**The band gap and surface energy of films with (100) faces that contain oxygen**

We calculated the band gap and surface energy of 9 films with (100) faces that contain oxygen. The method was PBE, and the program was Quantum ESPRESSO 7.5. The results fill the table below.

```
crystal,crystal structure,film,band gap (eV),surface energy (J/m²)
TiNbO4(100),I-4m2,3.9 Å,0.00,0.5
K3PtO2(100),P4_2/mnm,6.3 Å,0.00,0.4
PtIrO4(100),Cmmm,12.9 Å,0.00,0.9
Sr2CoReO6(100),I4/m,11.2 Å,0.00,0.9
MgCu2O3(100),Pmmn,8.1 Å,0.17,0.6
TeO3(100),Pnma,10.6 Å,0.50,1.1
NbAlO4(100),C2/m,11.7 Å,3.32,1.3
ZrHfO4(100),P2_1,15.3 Å,3.51,1.5
Sr2HfTiO6(100),I4/m,5.7 Å,3.52,0.9
```

ZrHfO4(100) and Sr2HfTiO6(100) have nearly the same band gap, 3.51 eV and 3.52 eV. Their surface energy differs clearly, though: 1.5 J/m² against 0.9 J/m². In most cases, the crystal with the larger band gap also has the higher surface energy. The tendency does not hold for MgCu2O3(100) and PtIrO4(100). With 0.17 eV against 0.00 eV, MgCu2O3(100) has the larger band gap, but with 0.6 J/m² against 0.9 J/m², its surface energy is lower.